**Calculated maximum gap near the Fermi level and maximum atomic spin moment for titanium-doped crystals that contain antimony**

Listed below are 7 titanium-doped crystals that contain antimony together with their maximum gap near the Fermi level and maximum atomic spin moment. All values were obtained from PBEsol calculations performed in VASP 6.6.1.

```
crystal      crystal structure                             defect  max. gap near the Fermi level (eV)  max. spin moment of an atom (μB)
Al2In2Sb3As               Pmm2         Ti-doped, cell of 32 atoms                                 0.3                              0.77
AlSb                  wurtzite         Ti-doped, cell of 36 atoms                                 0.5                              0.81
BiSb3Te6                     –  Ti-doped, sheet, cell of 20 atoms                                 0.6                              0.66
BiSbTe3                      –  Ti-doped, sheet, cell of 20 atoms                                 0.6                              0.71
Ta3SbO10                    Pm         Ti-doped, cell of 28 atoms                                 1.6                              0.21
Bi4Sb2Te9                    –  Ti-doped, sheet, cell of 30 atoms                                 0.6                              0.70
Li2TaSbO6                   R3         Ti-doped, cell of 40 atoms                                 3.0                              0.14
```

Of the crystals listed, Ti-doped AlSb has the largest maximum atomic spin moment (0.81 μB) and Ti-doped Li2TaSbO6 the smallest (0.14 μB). Across the table, the maximum gap near the Fermi level mostly falls as the maximum atomic spin moment rises, though not in every case. Ti-doped AlSb and Ti-doped Al2In2Sb3As run against the tendency: with a maximum atomic spin moment of 0.81 μB against 0.77 μB, Ti-doped AlSb has the larger maximum atomic spin moment, whereas its maximum gap near the Fermi level, 0.5 eV against 0.3 eV, is larger.